Band gap and Young's modulus of crystals that contain strontium

We calculate the band gap and Young's modulus of 16 crystals that contain strontium with WC, running SIESTA, and collect the results in this table.

\begin{tabular}{lrrr}
\hline
crystal & structure & band gap (eV) & Young's modulus (GPa) \\
\hline
SrO & NiAs type & 2.94 & 130.74 \\
BaSrTiSnO6 & F-43m & 2.86 & 261.84 \\
BaSrO2 & P-6m2 & 2.57 & 111.48 \\
SrSb2O6 & P-31m & 2.49 & 115.90 \\
Sr2TiO4 & I4/mmm & 1.97 & 209.11 \\
Sr2TiPbO6 & Fm-3m & 1.62 & 183.37 \\
Sr3PbO4 & Pm-3m & 1.60 & 145.67 \\
SrBiSbO6 & P312 & 1.31 & 102.52 \\
SrS2 & I4/mcm & 1.06 & 78.89 \\
SrLi4N2 & I4\_1/amd & 0.93 & 80.19 \\
SrSe2 & I4/mcm & 0.39 & 65.92 \\
Sr3SnO & Pm-3m & 0.00 & 96.97 \\
SrSi2 & CdI2 type & 0.00 & 86.72 \\
SrCaPI & P4/mmm & 0.00 & 60.46 \\
SrCaPBr & P4/mmm & 0.00 & 69.76 \\
SrPb3O4 & Pm-3m & 0.00 & 119.08 \\
\hline
\end{tabular}

SrCaPI shows the lowest Young's modulus (60.46 GPa), while BaSrTiSnO6 shows the highest (261.84 GPa). Crystals with a larger band gap mostly have a higher Young's modulus as well.

Compare SrS2 with SrPb3O4: SrS2 has a larger band gap (1.06 eV against 0.00 eV), and still its Young's modulus is lower (78.89 GPa against 119.08 GPa). One more exception comes from BaSrO2 and Sr3PbO4. Although BaSrO2 has the larger band gap, 2.57 eV compared with 1.60 eV, its Young's modulus of 111.48 GPa is lower than the 145.67 GPa of Sr3PbO4. The mean Young's modulus is 218.11 GPa among the 3 crystals that contain titanium and 97.25 GPa among the others.

Band gaps calculated with WC usually come out smaller than measured ones. Calculations of this kind cannot tell whether every crystal here can be made. Some of them exist only on paper.